What follows is a table of 12 films that contain phosphorus with their electron affinity, surface energy, mean nearest-neighbour distance and band gap, each value calculated with PBEsol in VASP.

| crystal | crystal structure | film | electron affinity (eV) | surface energy (J/m²) | mean nearest-neighbour distance (Å) | band gap (eV) |
|---|---|---|---|---|---|---|
| AlGa2AsP2(100) | I-4m2 | 3.9 Å | 3.7 | 0.686 | 2.3117 | 1.72 |
| AlGa2P3(100) | I-4m2 | 7.7 Å | 4.3 | 0.907 | 2.3322 | 1.17 |
| GaInP2(110) | I-42d | 6.0 Å | 4.8 | 0.811 | 2.3790 | 0.53 |
| Ga3In2P5(11-20) | R3m | 7.9 Å | 4.1 | 0.707 | 2.3866 | 1.21 |
| Al2GaAs2P(11-20) | P3m1 | 7.9 Å | 4.3 | 0.801 | 2.3879 | 1.05 |
| Al2GaIn3As3P3(010) | Cm | 18.4 Å | 4.2 | 0.748 | 2.4207 | 1.00 |
| AlIn2AsP2(010) | Cm | 8.2 Å | 4.0 | 0.693 | 2.4269 | 1.25 |
| GaIn3P4(010) | Cm | 8.1 Å | 3.8 | 0.603 | 2.4295 | 1.62 |
| Ga3Sb2P(100) | Imm2 | 8.3 Å | 4.0 | 0.586 | 2.4399 | 0.74 |
| GaInSbP(11-20) | R3m | 8.4 Å | 4.0 | 0.324 | 2.4987 | 0.83 |
| In2AsP(110) | I-42d | 4.2 Å | 3.6 | 0.504 | 2.5183 | 1.60 |
| In2SbP(11-20) | P3m1 | 6.6 Å | 4.4 | 0.438 | 2.6013 | 0.64 |

The surface energy ranges from 0.324 J/m² for GaInSbP(11-20) up to 0.907 J/m² for AlGa2P3(100). The surface energy tends to move opposite to the mean nearest-neighbour distance, in the sense that crystals whose mean nearest-neighbour distance is larger mostly have a lower surface energy. An example that does not follow the pattern is Al2GaAs2P(11-20), whose mean nearest-neighbour distance of 2.3879 Å exceeds the 2.3117 Å of AlGa2AsP2(100), while the surface energy of Al2GaAs2P(11-20) (0.801 J/m²) is higher than that of AlGa2AsP2(100) (0.686 J/m²).